## Band gaps for a set of crystals of space group P4/mmm that contain oxygen

In FLEUR, we ran PBEsol calculations on 11 crystals of space group P4/mmm that contain oxygen. The table holds the resulting band gaps. For the structure relaxation, r2SCAN was used, which is not the method behind the values shown here. Keep in mind that the mean atomic mass is given by the formula. It is not an output of the calculations.

| crystal | band gap (eV) | mean atomic mass (u) |
|---|---|---|
| CdHgO2 | 0.00 | 86.25 |
| LaTiTeO2 | 0.00 | 69.28 |
| ZrTaPb2O6 | 0.00 | 78.26 |
| Pt2SeO | 0.00 | 121.28 |
| NaLaPb2O6 | 0.00 | 67.23 |
| ScNbPb2O6 | 1.42 | 64.83 |
| ZrAl2PbO6 | 1.76 | 44.84 |
| BaSrTi2O6 | 1.79 | 41.67 |
| CaTi2PbO6 | 1.89 | 43.90 |
| LiLaTi2O6 | 1.99 | 33.76 |
| Ba2ZrHfO6 | 3.25 | 64.04 |

As a tendency, a crystal with a larger band gap has a lower mean atomic mass. Ba2ZrHfO6 and BaSrTi2O6 go against this tendency. The band gap is 3.25 eV for Ba2ZrHfO6 and 1.79 eV for BaSrTi2O6, so it is larger for Ba2ZrHfO6, but the mean atomic mass of Ba2ZrHfO6 is higher: 64.04 u compared with 41.67 u.